**Computed ionisation energy, minimum direct gap and electron affinity for films with (010) faces**

Calculations with vdW-DF-cx, run in SIESTA, supply the ionisation energy, minimum direct gap and electron affinity of the 9 films with (010) faces in the table. The structures we use had previously been relaxed with a different method, PBE.

```
crystal         crystal structure    film  ionisation energy (eV)  minimum direct gap (eV)  electron affinity (eV)
GaIn3Sb4(010)                  Cm   6.9 Å                    4.56                     0.52                   4.264
Ga2SbAs(010)               Pmc2_1   7.3 Å                    4.44                     0.47                   3.990
TaAlN2O(010)                   Cc  12.2 Å                    4.99                     1.47                   3.582
Ta2O5(010)                   Cmmm   6.6 Å                    5.52                     2.81                   3.769
Si2N2O(010)                Cmc2_1   8.3 Å                    6.61                     2.92                   3.740
Cd5Se2S3(010)                  Cm   4.3 Å                    5.87                     2.24                   3.623
Sc5InN6(010)                 Cmmm  20.5 Å                    3.82                     0.34                   3.484
MgZn4CdO6(010)                 Cm  10.0 Å                    6.40                     1.45                   4.944
RbKLa2Te4(010)               C2/m   4.7 Å                    4.82                     2.39                   2.440
```

The minimum direct gap ranges from 0.34 eV for Sc5InN6(010) to 2.92 eV for Si2N2O(010). On the whole, the ionisation energy grows with the minimum direct gap: where the minimum direct gap is larger, the ionisation energy is mostly higher too. Compare RbKLa2Te4(010) with MgZn4CdO6(010): the minimum direct gap of RbKLa2Te4(010), 2.39 eV, exceeds that of MgZn4CdO6(010), 1.45 eV, yet the ionisation energy of RbKLa2Te4(010), 4.82 eV, is lower than the 6.40 eV of MgZn4CdO6(010). TaAlN2O(010) and MgZn4CdO6(010) have nearly the same minimum direct gap, 1.47 eV and 1.45 eV, but their ionisation energy differs clearly: 4.99 eV against 6.40 eV. A mean minimum direct gap of 2.16 eV characterizes the 4 crystals that contain oxygen, while the remaining crystals average 1.19 eV.